Computed volume per atom, band gap and formation energy for a set of crystals of space group I4/mcm

For 7 crystals of space group I4/mcm, the volume per atom, band gap and formation energy were calculated with SCAN using VASP, and the results are given below.

```json
[
  {"crystal": "WAs2", "volume per atom (Å³)": 16.443, "band gap (eV)": 0.00, "formation energy (eV/atom)": 0.18},
  {"crystal": "ScAlO3", "volume per atom (Å³)": 9.311, "band gap (eV)": 3.21, "formation energy (eV/atom)": -3.49},
  {"crystal": "PbS2", "volume per atom (Å³)": 23.484, "band gap (eV)": 0.24, "formation energy (eV/atom)": -0.39},
  {"crystal": "WSb2", "volume per atom (Å³)": 20.633, "band gap (eV)": 0.00, "formation energy (eV/atom)": 0.38},
  {"crystal": "AlBiO3", "volume per atom (Å³)": 10.618, "band gap (eV)": 1.86, "formation energy (eV/atom)": -2.27},
  {"crystal": "AlGaO3", "volume per atom (Å³)": 9.310, "band gap (eV)": 1.03, "formation energy (eV/atom)": -2.28},
  {"crystal": "AlInO3", "volume per atom (Å³)": 9.823, "band gap (eV)": 1.32, "formation energy (eV/atom)": -2.45}
]
```

Averaged over the 4 crystals that contain oxygen, the band gap is 1.85 eV. For the other crystals the average is 0.08 eV. Crystals with a higher formation energy tend to have a smaller band gap. Against this tendency, the band gap of AlBiO3 (1.86 eV) is larger than that of AlGaO3 (1.03 eV), even though the formation energy of AlBiO3 (-2.27 eV/atom) is higher than that of AlGaO3 (-2.28 eV/atom).